## Crystals of space group Aea2 that contain fluorine: lattice parameter b and lattice parameter c

Below are PBE+U results for 6 crystals of space group Aea2 that contain fluorine. The calculations were run in VASP and give the lattice parameter b and lattice parameter c of each crystal.

```
crystal   b (Å)   c (Å)
BaSrFeF6  5.968  17.356
BaSrNiF6  5.963  17.021
BaSrCoF6  5.955  17.239
BaCaMnF6  5.747  17.192
SrCaMnF6  5.618  16.660
SrCaNiF6  5.583  16.521
```

In this table, lattice parameter c and lattice parameter b mostly rise together. A few crystals may depart from this. BaSrCoF6 and BaSrNiF6 run against this trend. BaSrCoF6 has the larger lattice parameter c (17.239 Å against 17.021 Å). Yet its lattice parameter b is smaller, at 5.955 Å against 5.963 Å. The lattice parameter c of BaSrFeF6 is the largest in this set, at 17.356 Å. At the other end, SrCaNiF6 has a lattice parameter c of 16.521 Å. Averaged over the 3 crystals that contain calcium, the lattice parameter c is 16.791 Å. Averaged over the rest, it is 17.205 Å.